For 16 crystals of three elements, the formation energy and density were calculated with r2SCAN, using the unnamed plane-wave code. The table collects the results.

```
crystal             formation energy (eV/atom)  density (g/cm³)
LaAlO3 (P3m1)                            -2.97            5.246
NbMo3O8 (P2/m)                           -2.22            6.072
W3TeO12 (Pmm2)                           -1.93            6.606
MgCuO2 (Amm2)                            -1.76            4.611
ThBaTe4 (C2/m)                           -1.49            6.732
Th2FeN3 (Immm)                           -1.39           11.064
Zr3Al4C6 (R-3m)                          -0.64            4.756
TaWN2 (Cm)                               -0.49           13.181
Hf4WSi5 (R-3m)                           -0.37            9.413
Sn6Te5Se (C2/m)                          -0.28            6.290
In5Sb3P2 (R3m)                           -0.24            5.312
MgAu2P (Cmcm)                            -0.23           10.062
HfZn3Al3 (R-3m)                          -0.15            6.046
Ta2NbW5 (I4/mmm)                         -0.09           17.242
LiAg2Sn (P4_2/mmc)                       -0.09            7.729
NaLi2C3 (Imm2)                           -0.03            1.397
```

The formation energy ranges from -2.97 eV/atom for LaAlO3 to -0.03 eV/atom for NaLi2C3. Knowing the density of a crystal here says little about its formation energy. For the formation energy, the mean is -2.22 eV/atom over the 4 crystals that contain oxygen and -0.46 eV/atom over all others.